# A table of computed Debye temperature and minimum optical phonon frequency for crystals that contain titanium

Using LDA in the unnamed code, we computed the Debye temperature and minimum optical phonon frequency of 8 crystals that contain titanium. The table summarizes these results.

| crystal | structure | elastic Debye temperature (K) | min. optical phonon at Γ (cm⁻¹) |
|---|---|---|---|
| Ca2TiRuO6 | P4/mmm | 658 | -201 |
| TiRuPb2O6 | P4/mmm | 455 | -52 |
| HfTi2Pb3O9 | Cm | 315 | 34 |
| TiNi5 | F-43m | 542 | 71 |
| BaSrTiSnO6 | Pmm2 | 556 | 71 |
| TiInN2 | P4/mmm | 590 | 71 |
| Ba2TiRuO6 | P4/mmm | 587 | 108 |
| Ti2Pt2SiGe | P-4m2 | 353 | 115 |

Ti2Pt2SiGe has the highest minimum optical phonon frequency in the table, at 115 cm⁻¹. Ca2TiRuO6 has the lowest, at -201 cm⁻¹. In this set, the minimum optical phonon frequency does not follow the Debye temperature in any clear way. Averaged over the 3 crystals that contain ruthenium, the minimum optical phonon frequency is -48 cm⁻¹. The other crystals give a mean of 72 cm⁻¹.

The phonon frequencies are tabulated below. A negative value represents an imaginary mode. Such a mode means the structure is not stable in this form.